The maximum atomic spin moment and maximum gap near the Fermi level of point defects in crystals that contain oxygen

The maximum atomic spin moment and maximum gap near the Fermi level of 16 point defects in crystals that contain oxygen are given in the table below. None of these values is measured: each was calculated with HSE06 in the unnamed plane-wave code.

\begin{tabular}{lrrrr}
\hline
crystal & crystal structure & defect & max. spin moment of an atom (μB) & max. gap near the Fermi level (eV) \\
\hline
Ta2O5 & Pmmn & 12.5\% Rh & 0.8 & 1.89 \\
Sr2SnO4 & Cmce & P-doped, cell of 28 atoms & 0.5 & 1.39 \\
Lu2Si2O7 & P4\_12\_12 & Si vacancy, cell of 43 atoms & 0.8 & 3.10 \\
SiO2 & P3\_221 & Na-doped, cell of 27 atoms & 0.4 & 2.94 \\
TiO2 & I4\_1/amd & Cu-doped, cell of 54 atoms & 0.6 & 1.76 \\
Y2O3 & P-3m1 & 5.56\% As & 0.4 & 2.37 \\
MgO & rock salt & Pt-doped, cell of 54 atoms & 1.3 & 3.05 \\
In2Si2O7 & C2/m & Mn-doped, cell of 33 atoms & 3.5 & 3.25 \\
Ti4Bi2O11 & C2/m & P-doped, cell of 34 atoms & 0.3 & 1.20 \\
LaVO4 & P2\_1/c & Sn-doped, cell of 24 atoms & 0.8 & 2.49 \\
ZnAg2SiO4 & Pc & As-doped, cell of 32 atoms & 0.3 & 0.88 \\
BiFeO3 & R3c & As-doped, cell of 40 atoms & 4.1 & 2.09 \\
ScVO4 & I4\_1/amd & Hf-doped, cell of 48 atoms & 0.2 & 3.72 \\
ZrSiO4 & I4\_1/amd & Sb-doped, cell of 48 atoms & 0.3 & 2.66 \\
Si2N2O & Cmc2\_1 & middle pair of Nb dopants, cell of 40 atoms & 0.5 & 2.51 \\
BeO & wurtzite & middle pair of P dopants, cell of 32 atoms & 0.3 & 3.96 \\
\hline
\end{tabular}

The maximum gap near the Fermi level and the maximum atomic spin moment do not appear to be related in any obvious way here. Looking at the maximum gap near the Fermi level, the two ends of the range are BeO (middle pair of P dopants) at 3.96 eV and As-doped ZnAg2SiO4 at 0.88 eV.